Computed mean nearest-neighbour distance, band gap and Fermi velocity across crystals that contain zirconium

The table lists the mean nearest-neighbour distance, band gap and Fermi velocity of 9 crystals that contain zirconium, calculated with AM05 in VASP 6.6.1.

```
crystal  structure  mean nearest-neighbour distance (Å)  band gap (eV)  mean Fermi velocity (×10⁵ m/s)
ZrAlCd2    Heusler                                2.943          0.000                             3.9
ZrTaN2      P4/mmm                                2.226          0.000                             9.2
ZrN      NiAs type                                2.309          0.000                             4.7
ZrAlCu2    Heusler                                2.673          0.000                             7.2
ZrNi     CsCl type                                2.741          0.000                             4.4
ZrHfN2      P4/mmm                                2.257          0.000                            10.5
ZrInCN      P4/mmm                                2.289          0.000                             7.5
ZrHfCN      P4/mmm                                2.286          0.000                             8.6
Zr2Ag       I4/mmm                                2.988          0.000                             4.2
```

As a tendency, mean nearest-neighbour distance and Fermi velocity move in opposite directions across these crystals. ZrAlCu2 has a larger mean nearest-neighbour distance than ZrN (2.673 Å against 2.309 Å), yet its Fermi velocity is higher: 7.2 ×10⁵ m/s against 4.7 ×10⁵ m/s.

The largest mean nearest-neighbour distance in the table belongs to Zr2Ag (2.988 Å), the smallest to ZrTaN2 (2.226 Å). In mean nearest-neighbour distance, ZrN and ZrHfCN are close, at 2.309 Å and 2.286 Å, yet in Fermi velocity they are well apart, at 4.7 ×10⁵ m/s and 8.6 ×10⁵ m/s.

Band gaps calculated with AM05 are usually smaller than measured ones.